Summary of elastic constant C44, bulk modulus, maximum zone-centre phonon frequency without LO shift and Debye temperature for crystals that contain caesium

Calculations with r2SCAN, carried out in VASP, provide the elastic constant C44, bulk modulus, maximum zone-centre phonon frequency without LO shift and Debye temperature of the 7 crystals that contain caesium listed below.

<table>
<tr><th>crystal</th><th>structure</th><th>C44 (GPa)</th><th>bulk modulus (GPa)</th><th>max. phonon at Γ, no LO shift (cm⁻¹)</th><th>elastic Debye temperature (K)</th></tr>
<tr><td>CsCl</td><td>rock salt</td><td>3.14</td><td>14.80</td><td>103.06</td><td>131.66</td></tr>
<tr><td>CsKCdSe2</td><td>P-4m2</td><td>5.62</td><td>26.19</td><td>142.36</td><td>144.04</td></tr>
<tr><td>CsGeI3</td><td>cubic perovskite</td><td>10.36</td><td>20.50</td><td>68.93</td><td>157.94</td></tr>
<tr><td>CsSn2AsBr2</td><td>P-6m2</td><td>17.72</td><td>30.06</td><td>157.33</td><td>161.41</td></tr>
<tr><td>CsPbCl3</td><td>cubic perovskite</td><td>5.35</td><td>25.21</td><td>128.35</td><td>161.85</td></tr>
<tr><td>CsHgCl3</td><td>cubic perovskite</td><td>11.22</td><td>34.44</td><td>216.26</td><td>176.22</td></tr>
<tr><td>CsGeBr3</td><td>cubic perovskite</td><td>11.78</td><td>25.93</td><td>83.45</td><td>189.84</td></tr>
</table>

At 216.26 cm⁻¹, the maximum zone-centre phonon frequency without LO shift of CsHgCl3 is the highest in this set. That of CsGeI3, at 68.93 cm⁻¹, is the lowest. In general, crystals with a higher maximum zone-centre phonon frequency without LO shift also have a higher bulk modulus, although the relation is not strict. This does not hold for CsCl and CsGeI3. The maximum zone-centre phonon frequency without LO shift is 103.06 cm⁻¹ for CsCl and 68.93 cm⁻¹ for CsGeI3, whereas the bulk modulus is 14.80 GPa for CsCl and 20.50 GPa for CsGeI3, so that the bulk modulus of CsCl is lower.